For 12 crystals of three elements, the Fermi velocity and density of states near the Fermi level were calculated with PBE. The program used was SIESTA. The table below shows the results. All structures had first been relaxed with PBEsol. The properties were then calculated with another method. The column with the mean atomic mass was not calculated. It is obtained from the formula of each crystal.

| crystal | structure | mean Fermi velocity (×10⁵ m/s) | mean atomic mass (u) | DOS within 0.2 eV of the Fermi level (states/eV per atom) |
|---|---|---|---|---|
| CoNiCu2 | I-4m2 | 2.2 | 61 | 1.21 |
| Mn2ZnNi | P4/mmm | 3.3 | 58 | 0.67 |
| WMoSi | P3m1 | 3.3 | 103 | 0.77 |
| ZrVC2 | R-3m | 4.1 | 42 | 0.43 |
| TiNbGe2 | Cmmm | 4.2 | 72 | 0.52 |
| LiTiRh2 | Heusler | 4.9 | 65 | 0.54 |
| ZrNbSi2 | Pmmm | 5.2 | 60 | 0.56 |
| Ga2NiPt | P4/mmm | 6.4 | 98 | 0.45 |
| LiPd2Bi | Heusler | 7.1 | 107 | 0.42 |
| Al2CuIr | P4/mmm | 7.2 | 77 | 0.26 |
| HfZn2Ge | P4/mmm | 7.6 | 95 | 0.34 |
| Zr2CN | R-3m | 8.3 | 52 | 0.25 |

As a rule of thumb for this table, the higher the density of states near the Fermi level, the lower the Fermi velocity. Not every pair of crystals follows it. The tendency does not hold for ZrNbSi2 and ZrVC2. For ZrNbSi2, the density of states near the Fermi level is 0.56 states/eV per atom and the Fermi velocity is 5.2 ×10⁵ m/s. For ZrVC2, they are 0.43 states/eV per atom and 4.1 ×10⁵ m/s. So ZrNbSi2 has the higher density of states near the Fermi level but the higher Fermi velocity. Among these crystals, the density of states near the Fermi level ranges from 0.25 states/eV per atom for Zr2CN to 1.21 states/eV per atom for CoNiCu2.